### Results for sheets that contain selenium: ionisation energy, band gap and electron affinity

The table covers 7 sheets that contain selenium. Their ionisation energy, band gap and electron affinity were obtained from calculations with r2SCAN+D3(BJ)-ATM in the unnamed code. Geometries were taken from a prior relaxation with PBE+D3(BJ).

| crystal | form | ionisation energy (eV) | band gap (eV) | electron affinity (eV) |
|---|---|---|---|---|
| Sn3Se2S4 | single layer | 6.763 | 1.6 | 5.19 |
| Hf4PtSe2S8 | single layer | 6.129 | 1.1 | 5.04 |
| Hf3Se5S | 2 layers | 5.868 | 0.8 | 5.07 |
| GaInSe2 | 2 layers | 5.825 | 1.6 | 4.22 |
| ZrHf2Se6 | 2 layers | 5.789 | 0.7 | 5.13 |
| BiSbTe2Se | single layer | 5.268 | 1.0 | 4.25 |
| Sb2Se3 | 2 layers | 5.128 | 1.0 | 4.17 |

Sn3Se2S4 marks the upper end of the electron affinity range with 5.19 eV, and Sb2Se3 the lower end with 4.17 eV. Where the ionisation energy is higher, the electron affinity is usually larger too.

The trend does not hold for Hf4PtSe2S8 compared with ZrHf2Se6. With an ionisation energy of 6.129 eV against 5.789 eV, Hf4PtSe2S8 still has the smaller electron affinity, 5.04 eV against 5.13 eV. For GaInSe2 and ZrHf2Se6 the ionisation energy nearly matches (5.825 eV, 5.789 eV), while the electron affinity clearly does not (4.22 eV, 5.13 eV).